Comparing band gaps across crystals of space group Pc

Here we have calculated the band gaps for 10 crystals of space group Pc, using SCAN as the method and VASP as the program, and collected the results in a table. The structures used here were not relaxed with the same method but had been relaxed beforehand with PBEsol. The mean atomic mass is listed only for comparison, since it can be found from the formula without any calculation.

\begin{tabular}{lrr}
\hline
crystal & band gap (eV) & mean atomic mass (u) \\
\hline
TaNbSb2 & 0.000 & 129.3 \\
HfVSe4 & 0.000 & 90.9 \\
TaNbP2 & 0.000 & 84.0 \\
VMoSe4 & 0.000 & 77.1 \\
ZrVSe4 & 0.000 & 76.3 \\
TaNbN2 & 0.650 & 75.5 \\
Zn2GeSnN4 & 1.100 & 47.3 \\
Zn2SiSnN4 & 1.645 & 41.7 \\
SnSiO4 & 3.135 & 35.1 \\
SiGeO4 & 4.711 & 27.5 \\
\hline
\end{tabular}

There is a clear inverse trend between the band gap and the mean atomic mass. On the whole, the crystals with a larger band gap show a lower mean atomic mass.